This brief collects calculated values of mean nearest-neighbour distance and surface energy for 9 films with (001) faces. All calculations were done with PET-OMat-S in UPET.

| crystal | crystal structure | film | mean nearest-neighbour distance (Å) | surface energy (J/m²) |
|---|---|---|---|---|
| ZrHf2C3(001) | Immm | 9.8 Å | 2.22 | 3.29 |
| Co2P(001) | Pnma | 13.1 Å | 2.18 | 1.82 |
| CoNiSiGe(001) | P2_1/m | 17.8 Å | 2.30 | 1.41 |
| ZrHfO4(001) | P-42_1m | 6.4 Å | 1.96 | 1.40 |
| PtSi(001) | Pnma | 15.0 Å | 2.43 | 1.39 |
| ScAg2(001) | I4/mmm | 9.0 Å | 2.93 | 1.20 |
| MgAlPt2(001) | P2_1 | 14.9 Å | 2.59 | 1.18 |
| Li(001) | fcc | 19.4 Å | 3.05 | 0.44 |
| LiCl(001) | rock salt | 15.4 Å | 2.52 | 0.12 |

The highest surface energy in the table belongs to ZrHf2C3(001), at 3.29 J/m², and the lowest to LiCl(001), at 0.12 J/m². On the whole, the surface energy and the mean nearest-neighbour distance move in opposite directions: a higher surface energy mostly goes with a smaller mean nearest-neighbour distance. For ZrHf2C3(001) and ZrHfO4(001), the relation is reversed. The surface energy of ZrHf2C3(001) is higher (3.29 J/m² against 1.40 J/m²), but its mean nearest-neighbour distance is larger (2.22 Å against 1.96 Å). Compare ZrHfO4(001) (surface energy 1.40 J/m², mean nearest-neighbour distance 1.96 Å) with PtSi(001) (surface energy 1.39 J/m², mean nearest-neighbour distance 2.43 Å): the first property is nearly equal, the second is not.